For 7 films that contain cobalt, the density of states near the Fermi level and work function were calculated with revPBE using SIESTA 5.4.2, and the results are collected in the following table. The atomic positions and cell shapes were optimized in advance with another method, PBE.

```
crystal,crystal structure,film,DOS within 0.2 eV of the Fermi level (states/eV per atom),work function (eV)
Ta2Co(101),I4/mcm,9.7 Å,1.1,3.67
CoRh(11-20),WC type,5.3 Å,1.3,4.03
ZnCo(10-10),P6/mmm,15.5 Å,0.8,4.14
TiCo2MoSi2(100),Pmn2_1,7.2 Å,1.0,4.14
FeCo(110),CsCl type,6.0 Å,0.7,4.38
CoNiSi2(001),P2_1,13.4 Å,0.5,4.50
CoPtSeO(11-20),R3m,9.4 Å,0.7,4.60
```

The values of work function span the interval between Ta2Co(101), at 3.67 eV, and CoPtSeO(11-20), at 4.60 eV. As a rule, though not without exceptions, the crystals whose density of states near the Fermi level is higher are those whose work function is smaller. Not every pair follows this rule. With 1.3 states/eV per atom against 1.1 states/eV per atom, CoRh(11-20) has a higher density of states near the Fermi level than Ta2Co(101), but its work function is larger: 4.03 eV compared with 3.67 eV.